Table of band gap and mean nearest-neighbour distance for crystals of space group P-4m2

For 18 crystals of space group P-4m2, the band gap and mean nearest-neighbour distance were calculated with rev-vdW-DF2 using VASP 6.6.1. The results are given in the table below. The mean atomic mass was not calculated but followed directly from the formula of each crystal.

\begin{tabular}{lrrr}
\hline
crystal & mean atomic mass (u) & band gap (eV) & mean nearest-neighbour distance (Å) \\
\hline
MgCu2F12 & 25 & 0.2 & 1.834 \\
MgAg2F12 & 31 & 0.7 & 1.948 \\
ScNbO4 & 34 & 1.7 & 2.027 \\
ZrGeO4 & 38 & 1.0 & 1.960 \\
MgZnCl4 & 39 & 4.0 & 2.325 \\
MgAu2F12 & 43 & 1.3 & 1.963 \\
Mg2TeS & 52 & 1.6 & 2.568 \\
GaAlAs2 & 62 & 0.9 & 2.472 \\
CrFeSe2 & 66 & 0.0 & 2.385 \\
MnFeSe2 & 67 & 0.0 & 2.375 \\
ScZnTlC2 & 68 & 0.0 & 2.290 \\
Zn2TeS & 73 & 0.8 & 2.455 \\
Cd6SeS5 & 76 & 0.8 & 2.562 \\
ZnFeTe2 & 94 & 0.0 & 2.660 \\
Cd2TeS & 96 & 0.4 & 2.647 \\
ZnHgSe2 & 106 & 0.0 & 2.534 \\
Hg6SeS5 & 120 & 0.0 & 2.590 \\
Pb2TeO & 139 & 0.0 & 2.932 \\
\hline
\end{tabular}

Crystals with a higher mean atomic mass generally had a larger mean nearest-neighbour distance, although the trend was not strict. For ScZnTlC2 and Mg2TeS, the relation was reversed: ScZnTlC2 had the higher mean atomic mass (68 u, compared with 52 u), yet its mean nearest-neighbour distance (2.290 Å) was smaller than that of Mg2TeS (2.568 Å). Of the crystals in the table, Pb2TeO had the largest mean nearest-neighbour distance (2.932 Å) and MgCu2F12 the smallest mean nearest-neighbour distance (1.834 Å).